Each row below is one of 10 crystals of 5 elements, with its elastic constant C44, elastic constant C33, mean nearest-neighbour distance and elastic constant C13 as calculated by UPET using PET-OMAD-S.

| crystal | C44 (GPa) | C33 (GPa) | mean nearest-neighbour distance (Å) | C13 (GPa) |
|---|---|---|---|---|
| Cs2SnPbBrCl5 (P4/mmm) | 4.72 | 56.70 | 3.0116 | 8.0 |
| Ga4In4Bi4Sb3As (R3m) | 16.24 | 75.98 | 2.7263 | 25.4 |
| Cd4Hg4Te3Se4S (R3m) | 10.67 | 71.05 | 2.6436 | 33.2 |
| Cd4Hg4TeSe4S3 (R3m) | 11.21 | 77.73 | 2.5897 | 37.1 |
| Al2GaInBAs5 (R3m) | 31.53 | 154.35 | 2.3645 | 37.7 |
| Zn8Hg2Te4SeS5 (R3m) | 19.86 | 113.78 | 2.4346 | 38.0 |
| Zn2CdHg3Se3S3 (P31m) | 15.27 | 101.27 | 2.4405 | 40.0 |
| BaSrWMoO8 (I-4) | 28.21 | 88.02 | 1.9278 | 43.4 |
| YNbBe2SiGe (P-3m1) | 118.07 | 227.63 | 2.3777 | 53.6 |
| ZnCuAgSiSe4 (I-4) | 31.76 | 88.33 | 2.3749 | 57.0 |

As a rule of thumb for this set, the larger the mean nearest-neighbour distance, the lower the elastic constant C44, with some exceptions. The trend does not hold for YNbBe2SiGe and BaSrWMoO8. YNbBe2SiGe has a larger mean nearest-neighbour distance than BaSrWMoO8 (2.3777 Å and 1.9278 Å). Its elastic constant C44 of 118.07 GPa is still higher than the 28.21 GPa of BaSrWMoO8.

Ga4In4Bi4Sb3As and Cd4Hg4TeSe4S3 form another exception. The mean nearest-neighbour distance of Ga4In4Bi4Sb3As is 2.7263 Å and that of Cd4Hg4TeSe4S3 is 2.5897 Å, so Ga4In4Bi4Sb3As has the larger mean nearest-neighbour distance of the two. Its elastic constant C44, however, is higher: 16.24 GPa for Ga4In4Bi4Sb3As against 11.21 GPa for Cd4Hg4TeSe4S3. At the upper end of the elastic constant C44 range is YNbBe2SiGe, with 118.07 GPa. At the lower end is Cs2SnPbBrCl5, with 4.72 GPa. Although YNbBe2SiGe and ZnCuAgSiSe4 match closely in mean nearest-neighbour distance, at 2.3777 Å and 2.3749 Å, they differ clearly in elastic constant C44, at 118.07 GPa and 31.76 GPa.